The table lists band gap and density for 10 crystals of two elements, calculated with r2SCAN in VASP. Unlike the other columns, the mean atomic mass comes from the formula alone.

| crystal | structure | band gap (eV) | density (g/cm³) | mean atomic mass (u) |
|---|---|---|---|---|
| ScAl2 | cubic Laves | 0.0 | 3.04 | 33 |
| SiC2 | P3m1 | 1.6 | 3.24 | 17 |
| AgCl | Cmcm | 1.0 | 5.83 | 72 |
| SrTe | rock salt | 2.1 | 4.74 | 108 |
| SnH2 | cubic Laves | 0.0 | 5.62 | 40 |
| Si7Ge | P-43m | 0.6 | 2.74 | 34 |
| FeS2 | Pnnm | 1.4 | 4.93 | 40 |
| HgTe | P4/mmm | 0.0 | 9.96 | 164 |
| TaSi2 | P6_422 | 0.0 | 9.10 | 79 |
| Si2S | P6_3/mmc | 0.0 | 3.06 | 29 |

No clear link between the band gap and the density appears here.